The maximum gap near the Fermi level, change in volume per atom, maximum atomic spin moment and distance to the site's neighbours shown for these 8 point defects in crystals that contain carbon come from PBEsol calculations run in VASP.

```
crystal,crystal structure,defect,max. gap near the Fermi level (eV),change in volume (%),max. spin moment of an atom (μB),mean distance to neighbours (Å)
Sr2SiCN4,C2/m,"B-doped, cell of 32 atoms",1.145,0.5,0.3,1.34
SiC,wurtzite,"V-doped, cell of 36 atoms",1.263,0.8,0.9,1.96
C,Ia-3,"Ga-doped, cell of 32 atoms",1.361,5.6,0.3,1.87
BaCSNCl,P2_1/m,25% As,1.397,2.8,0.4,1.70
Al4CO4,Cmc2_1,"N-doped, cell of 36 atoms",2.769,0.5,0.4,1.88
GeC3O8,C2,"Al-doped, cell of 24 atoms",4.180,15.5,0.2,1.74
CaMgC2O6,R-3,"B-doped, cell of 40 atoms",4.868,0.6,0.2,1.36
SiCO4,P2_1,"B-doped, cell of 24 atoms",6.104,3.5,0.2,1.47
```

The largest maximum gap near the Fermi level is found for B-doped SiCO4 and the smallest for B-doped Sr2SiCN4, with 6.104 eV and 1.145 eV. As a rule, the maximum gap near the Fermi level is smaller where the maximum atomic spin moment is larger, with some exceptions. BaCSNCl with 25% As has a larger maximum atomic spin moment than B-doped Sr2SiCN4 (0.4 μB against 0.3 μB). Its maximum gap near the Fermi level, at 1.397 eV, is nevertheless larger than the 1.145 eV of B-doped Sr2SiCN4. A further exception: N-doped Al4CO4 has a larger maximum atomic spin moment than Ga-doped C (0.4 μB against 0.3 μB), while the maximum gap near the Fermi level of N-doped Al4CO4 (2.769 eV) is larger than that of Ga-doped C (1.361 eV). The 4 crystals that contain oxygen have a mean maximum gap near the Fermi level of 4.480 eV. The others average 1.292 eV.